Density of states near the Fermi level and work function across films with (110) faces

This table covers 11 films with (110) faces and gives density of states near the Fermi level and work function for each. The values come from PBE calculations run in CP2K. All crystal structures had been relaxed with PBEsol before these calculations.

| crystal | crystal structure | film | DOS within 0.2 eV of the Fermi level (states/eV per atom) | work function (eV) |
|---|---|---|---|---|
| CoNiB2(110) | Amm2 | 6.2 Å | 0.481 | 5.34 |
| NiPtSiGe(110) | P4mm | 7.1 Å | 0.360 | 4.93 |
| AlNiCuRh(110) | Pmm2 | 6.4 Å | 0.869 | 4.87 |
| Ni5Ru2W3(110) | – | 9 Å, Ru at the surface | 1.049 | 4.67 |
| Ti2AlMo(110) | Heusler | 4.4 Å | 1.540 | 4.24 |
| InAg(110) | – | 10 Å, Ag at the surface | 0.321 | 4.17 |
| HfCd(110) | P4/nmm | 4.3 Å | 0.942 | 3.70 |
| Ti2TaWN2(110) | P4mm | 6.5 Å | 0.799 | 3.68 |
| ZrHfNbN3(110) | I4mm | 4.5 Å | 0.447 | 2.79 |
| HfTiNbN3(110) | I4mm | 8.7 Å | 0.407 | 2.70 |
| Ba3Sr(110) | Fm-3m | 6.8 Å | 1.460 | 2.44 |

The highest density of states near the Fermi level belongs to Ti2AlMo(110) (1.540 states/eV per atom), and the lowest density of states near the Fermi level to InAg(110) (0.321 states/eV per atom). Across these rows, work function and density of states near the Fermi level vary without a clear pattern. Ti2AlMo(110) and InAg(110) have nearly the same work function, 4.24 eV and 4.17 eV. Their density of states near the Fermi level differs clearly, 1.540 states/eV per atom against 0.321 states/eV per atom.